Memo on density of states near the Fermi level and formation energy of crystals of space group Pm that contain germanium

I ran PBEsol calculations in GPAW for 13 crystals of space group Pm that contain germanium and collected their density of states near the Fermi level and formation energy in the table below. The mean atomic mass in the table is not a calculated result. It follows directly from the chemical formula.

```
crystal       mean atomic mass (u)  DOS within 0.2 eV of the Fermi level (states/eV per atom)  formation energy (eV/atom)
Pt2Ir2Si3Ge                  116.4                                                       0.14                       -0.69
ZrTaSiGe                      93.2                                                       0.48                       -0.61
Pd3IrSi3Ge                    83.5                                                       0.23                       -0.60
ZrPd3Si3Ge                    70.9                                                       0.38                       -0.53
PdIr3SiGe3                   116.1                                                       0.29                       -0.49
HfTa3Si2Ge2                  115.3                                                       0.55                       -0.42
HfNiSiGe                      84.5                                                       0.52                       -0.42
NiPdIr2Ge4                   105.0                                                       0.23                       -0.41
VNi2Pt3SiGe2                 103.0                                                       0.60                       -0.40
TiNi2PdGe4                    70.3                                                       0.64                       -0.33
Ti2W2Si3Ge                    77.5                                                       0.44                       -0.31
Ta3WSi2Ge2                   116.0                                                       0.44                       -0.20
Ge3Sn4Pb                     112.5                                                       0.11                        0.08
```

Comparing density of states near the Fermi level with formation energy across these crystals gives no recognisable trend. Some of these crystals exist only on paper, and calculations like these do not show which of them can be made.